Mean nearest-neighbour distance, density of states at the Fermi level and surface energy of films with (100) faces

Below are 8 films with (100) faces. For each, the table gives mean nearest-neighbour distance, density of states at the Fermi level and surface energy, calculated with PBE in the unnamed plane-wave code.

```json
[
  {"crystal": "TaMo(100)", "crystal structure": "Cmmm", "film": "11.3 Å", "mean nearest-neighbour distance (Å)": 2.70, "DOS at the Fermi level (states/eV per atom)": 1.126, "surface energy (J/m²)": 3.23},
  {"crystal": "Al2GaPtRu2(100)", "crystal structure": "Cmmm", "film": "8.5 Å", "mean nearest-neighbour distance (Å)": 2.59, "DOS at the Fermi level (states/eV per atom)": 0.547, "surface energy (J/m²)": 1.93},
  {"crystal": "AlNi2As(100)", "crystal structure": "Pmn2_1", "film": "10.6 Å", "mean nearest-neighbour distance (Å)": 2.35, "DOS at the Fermi level (states/eV per atom)": 0.496, "surface energy (J/m²)": 1.42},
  {"crystal": "NiRuGe2(100)", "crystal structure": "P2_1", "film": "9.5 Å", "mean nearest-neighbour distance (Å)": 2.43, "DOS at the Fermi level (states/eV per atom)": 0.599, "surface energy (J/m²)": 1.39},
  {"crystal": "LuZrAu4(100)", "crystal structure": "C2/m", "film": "13.3 Å", "mean nearest-neighbour distance (Å)": 2.92, "DOS at the Fermi level (states/eV per atom)": 0.580, "surface energy (J/m²)": 1.35},
  {"crystal": "Cu5Pt(100)", "crystal structure": "C2/m", "film": "12.9 Å", "mean nearest-neighbour distance (Å)": 2.59, "DOS at the Fermi level (states/eV per atom)": 0.363, "surface energy (J/m²)": 1.32},
  {"crystal": "Ti2NiSn(100)", "crystal structure": "Ama2", "film": "4.6 Å", "mean nearest-neighbour distance (Å)": 2.51, "DOS at the Fermi level (states/eV per atom)": 1.461, "surface energy (J/m²)": 1.25},
  {"crystal": "InSb(100)", "crystal structure": "I-4m2", "film": "14.9 Å", "mean nearest-neighbour distance (Å)": 3.05, "DOS at the Fermi level (states/eV per atom)": 0.529, "surface energy (J/m²)": 0.34}
]
```

Surface energy and density of states at the Fermi level do not follow each other in any clear way in this set. Ti2NiSn(100) has the highest density of states at the Fermi level in the table, at 1.461 states/eV per atom. Cu5Pt(100) has the lowest density of states at the Fermi level, at 0.363 states/eV per atom.